Here are the minimum direct gaps of 7 crystals that contain silicon, as obtained from HSE06+D3(BJ)-ATM calculations with the unnamed plane-wave code. All geometries come from an earlier relaxation with PBEsol. The mean atomic mass is not a calculated result. It follows directly from the chemical formula.

| crystal | minimum direct gap (eV) | mean atomic mass (u) |
|---|---|---|
| W2MoSi6 (C222) | 1.00 | 70 |
| HfSiC2 (R3m) | 2.06 | 58 |
| TiSiC2 (R3m) | 2.23 | 25 |
| SiSnN2O (Cc) | 3.90 | 38 |
| Si2SnO6 (C2) | 5.45 | 30 |
| SiGeN2O (Cc) | 5.46 | 29 |
| MgSiO3 (R-3) | 8.12 | 20 |

The minimum direct gap and the mean atomic mass tend to move in opposite directions in this table. The trend breaks for Si2SnO6 and TiSiC2. Although Si2SnO6 has the larger minimum direct gap of the two (5.45 eV and 2.23 eV), its mean atomic mass is higher, at 30 u against 25 u. W2MoSi6 sits at the low end with a minimum direct gap of 1.00 eV, and MgSiO3 at the high end with 8.12 eV.